Mean nearest-neighbour distance, band gap and electron affinity across films that contain barium

This table lists the mean nearest-neighbour distance, band gap and electron affinity of 17 films that contain barium. We calculate all values with PBEsol in GPAW.

| crystal | crystal structure | film | mean nearest-neighbour distance (Å) | band gap (eV) | electron affinity (eV) |
|---|---|---|---|---|---|
| BaBr2(001) | Pnma | 19.7 Å | 3.21 | 4.24 | 1.9 |
| BaTiSe3(11-20) | P3m1 | 9.0 Å | 2.57 | 0.80 | 3.2 |
| BaZn2AsP(101) | – | 8 Å, P at the surface | 2.57 | 0.65 | 3.8 |
| CsBaI3(010) | Pnma | 7.9 Å | 3.42 | 3.47 | 2.0 |
| Ba2Li2CS(11-20) | P-6m2 | 6.2 Å | 2.35 | 0.28 | 2.2 |
| Ba3Zn6As4P2(101) | – | 12 Å, P at the surface | 2.62 | 0.37 | 4.0 |
| BaSr2O3(10-10) | P-3m1 | 12.8 Å | 2.44 | 0.60 | 2.0 |
| BaSe(001) | rock salt | 9.8 Å | 3.24 | 1.81 | 2.4 |
| Ba2CaMoO6(110) | Fm-3m | 11.8 Å | 2.11 | 2.03 | 2.9 |
| BaAl2Te4(100) | I422 | 4.2 Å | 2.76 | 2.05 | 3.2 |
| BaCl2(010) | Pnma | 9.4 Å | 3.01 | 5.02 | 1.7 |
| Ba2Cl3F(001) | – | 9 Å, F at the surface | 2.86 | 4.91 | 1.2 |
| BaS2(001) | Cmcm | 12.0 Å | 2.45 | 0.80 | 3.0 |
| BaTe3(100) | P-42_1m | 7.9 Å | 3.10 | 1.05 | 4.2 |
| BaSeS3(100) | P2_1/m | 5.4 Å | 2.39 | 1.48 | 3.6 |
| BaPbS2(11-20) | R-3m | 4.3 Å | 2.73 | 2.52 | 1.7 |
| BaClF(100) | P4/nmm | 6.5 Å | 2.72 | 4.70 | 1.1 |

The data show a tendency for the band gap to fall as the electron affinity rises, so crystals with a larger electron affinity mostly show a smaller band gap. BaAl2Te4(100) breaks the pattern relative to BaSr2O3(10-10). Its electron affinity is larger (3.2 eV against 2.0 eV), while its band gap is larger (2.05 eV against 0.60 eV). BaClF(100) shows the smallest electron affinity (1.1 eV), while BaTe3(100) shows the largest (4.2 eV). The mean electron affinity is 1.3 eV among the 3 crystals that contain chlorine and 2.9 eV among the others.